Computed Fermi velocity and formation energy of some crystals that contain lutetium

The table below lists the Fermi velocity and formation energy of 10 crystals that contain lutetium, as calculated with PBEsol in ABINIT.

```
crystal   structure  mean Fermi velocity (×10⁵ m/s)  formation energy (eV/atom)
LuY       CsCl type                            2.69                       0.136
LuHg      CsCl type                            5.20                      −0.537
LuS       rock salt                            9.61                      −1.973
Lu2Y           R-3m                            2.66                       0.012
LuMg      CsCl type                            3.81                      −0.021
LuB2         P6/mmm                            6.93                      −0.764
LuY         WC type                            2.85                       0.017
LuY            R-3m                            3.34                       0.041
LuPd2Sn     Heusler                            5.73                      −0.893
LuAl3    Cu3Au type                            7.42                      −0.441
```

Looking down the column for formation energy, we find the highest value for LuY (CsCl type) (0.136 eV/atom) and the lowest for LuS (−1.973 eV/atom). By and large, the formation energy falls as the Fermi velocity rises in this table, so that a higher Fermi velocity usually means a lower formation energy. The tendency has exceptions. One is LuY (R-3m), which has a higher Fermi velocity than Lu2Y (3.34 ×10⁵ m/s against 2.66 ×10⁵ m/s) but a formation energy of 0.041 eV/atom, higher than the 0.012 eV/atom of Lu2Y. Dividing the table into the 4 crystals that contain yttrium and those that do not gives mean formation energy values of 0.052 eV/atom and −0.772 eV/atom respectively.